**Table of minimum direct gaps for crystals that contain gallium**

Below you'll find 12 crystals that contain gallium with their minimum direct gaps. These are calculated values. The method was PBEsol, run in GPAW. Before these calculations, the structures were relaxed with PBE. The mean atomic mass column comes straight from the formula, not from any calculation.

| crystal | structure | minimum direct gap (eV) | mean atomic mass (u) |
|---|---|---|---|
| Al8GaInSb10 | Cm | 0.7 | 81 |
| ScAlGaInSe6 | Cm | 0.6 | 73 |
| Ga3AsP2 | P3m1 | 0.9 | 58 |
| ZnGa4HgS8 | C2 | 1.5 | 57 |
| GaInS3 | R-3 | 0.4 | 56 |
| Al2Ga2As3P | Cm | 0.8 | 56 |
| Ga3InN4 | Cm | 0.9 | 48 |
| Y2AlGaN4 | P3m1 | 1.5 | 41 |
| YScGa2N4 | Cm | 1.3 | 41 |
| Ga2In2SiO8 | C2/m | 1.5 | 40 |
| ScGa2InO6 | Cm | 1.7 | 40 |
| Al5GaP6 | P31m | 2.0 | 33 |

The minimum direct gap ranges from 0.4 eV for GaInS3 to 2.0 eV for Al5GaP6. Mean atomic mass and minimum direct gap mostly move in opposite directions. Where the mean atomic mass is higher, the minimum direct gap is usually smaller. ZnGa4HgS8 and Ga3InN4 go against this. ZnGa4HgS8 has the higher mean atomic mass, 57 u against 48 u. Yet its minimum direct gap is larger, 1.5 eV against 0.9 eV. With 57 u and 56 u, ZnGa4HgS8 and GaInS3 are close in mean atomic mass. In minimum direct gap they are not, at 1.5 eV against 0.4 eV.